Listed here are 6 crystals of space group Imm2 that contain silver together with their band gaps. The values come from PBEsol calculations run in SIESTA 5.4.2. Mean atomic masses are derived from the formulas and are not outputs of the calculations.

| crystal | band gap (eV) | mean atomic mass (u) |
|---|---|---|
| La3Ag2Au2Sn4 | 0.000 | 136 |
| NaLi3AgBr2Cl3 | 3.021 | 42 |
| AlCuAg | 0.000 | 66 |
| Na3LiAgBr2Cl3 | 2.839 | 45 |
| Na2Li2AgBr2Cl3 | 2.987 | 43 |
| InAgBi | 0.000 | 144 |

Taking only the 3 crystals that contain chlorine, the band gap averages 2.949 eV. The remaining crystals average 0.000 eV. In most cases, a crystal whose band gap is larger has a lower mean atomic mass. With PBEsol, calculated band gaps tend to fall below measured values. Calculations of this kind do not show whether all of these crystals can be made, and some of them exist only on paper.